Minimum direct gaps of crystals of two elements

Using LDA in GPAW, we calculated the minimum direct gaps of 10 crystals of two elements, and the results are listed below. The structures used here had been relaxed beforehand with a different method, HSE06. The mean atomic mass is not a calculated result. It follows directly from the formula.

| crystal | mean atomic mass (u) | minimum direct gap (eV) |
|---|---|---|
| ZnTe (wurtzite) | 96 | 0.966 |
| MgTe (P4_2/mnm) | 76 | 2.204 |
| SnS (Cmcm) | 75 | 0.675 |
| SnS2 (Fd-3m) | 61 | 1.153 |
| WO3 (ReO3 type) | 58 | 1.302 |
| SnO2 (fluorite) | 50 | 1.728 |
| GaN (wurtzite) | 42 | 2.092 |
| ZrO2 (fluorite) | 41 | 3.696 |
| CaS (P6_3/mmc) | 36 | 2.793 |
| SiO2 (C2/m) | 20 | 5.834 |

On the whole, mean atomic mass and minimum direct gap pull in opposite directions here: where the mean atomic mass is higher, the minimum direct gap is usually smaller. Counterexample: MgTe, mean atomic mass 76 u, minimum direct gap 2.204 eV, against WO3, mean atomic mass 58 u, minimum direct gap 1.302 eV. The mean atomic mass is higher for MgTe, the minimum direct gap larger.